# Computed density and volume per atom for crystals that contain gallium

The following table gives calculated density and volume per atom for 10 crystals that contain gallium. The calculations used PET-OMat-S and were carried out in UPET. Do not count the mean atomic mass among the computed results. It is fixed by the formula.

| crystal | density (g/cm³) | volume per atom (Å³) | mean atomic mass (u) |
|---|---|---|---|
| GaInP2 (Pmn2_1) | 4.4 | 23.5 | 62 |
| Al3GaP4 (Amm2) | 2.7 | 20.9 | 34 |
| DyGa2 (P6/mmm) | 8.0 | 21.0 | 101 |
| LaYGa4Rh6 (P6/mmm) | 8.9 | 17.6 | 94 |
| GaInSbAs (Pm) | 5.3 | 29.8 | 95 |
| Ga2MoB2 (Imm2) | 6.7 | 12.6 | 51 |
| GaAl3N4 (P3m1) | 3.9 | 10.9 | 26 |
| AlGa3Sb4 (Pm) | 5.0 | 30.1 | 90 |
| GaInCuO4 (R3m) | 6.2 | 12.0 | 45 |
| Ga2O3 (P-4m2) | 5.3 | 11.8 | 37 |

The table shows a positive tendency between volume per atom and mean atomic mass. A larger volume per atom mostly comes with a higher mean atomic mass. AlGa3Sb4 and DyGa2 go against this tendency. The volume per atom of AlGa3Sb4 (30.1 Å³) is larger than that of DyGa2 (21.0 Å³), yet its mean atomic mass (90 u) is lower than the mean atomic mass of DyGa2 (101 u). A second exception is GaInP2, which has a larger volume per atom than LaYGa4Rh6 (23.5 Å³ against 17.6 Å³), yet its mean atomic mass is lower than that of LaYGa4Rh6 (62 u against 94 u).